### Elastic constant C44 and mean nearest-neighbour distance in a set of crystals of space group Fd-3m

The table below lists elastic constant C44 and mean nearest-neighbour distance for 10 crystals of space group Fd-3m, calculated with PBE in the unnamed code.

```
crystal  C44 (GPa)  mean nearest-neighbour distance (Å)
SnSe2        24.26                                 2.75
MnTe2        13.78                                 2.69
SnS2         32.22                                 2.60
MnSe2        17.81                                 2.48
Ge3P4        13.59                                 2.43
MnS2         25.20                                 2.34
AgSbO3       67.27                                 2.12
Hf3N4       112.77                                 2.12
Ge3N4       212.66                                 1.95
MnO2         85.93                                 1.92
```

SnSe2 has the largest mean nearest-neighbour distance here, at 2.75 Å, and MnO2 the smallest, at 1.92 Å. There is a tendency for the mean nearest-neighbour distance to go down as the elastic constant C44 goes up, with some exceptions. SnSe2 and Ge3P4 go against this tendency. SnSe2 has the higher elastic constant C44 (24.26 GPa against 13.59 GPa), yet its mean nearest-neighbour distance is larger (2.75 Å against 2.43 Å).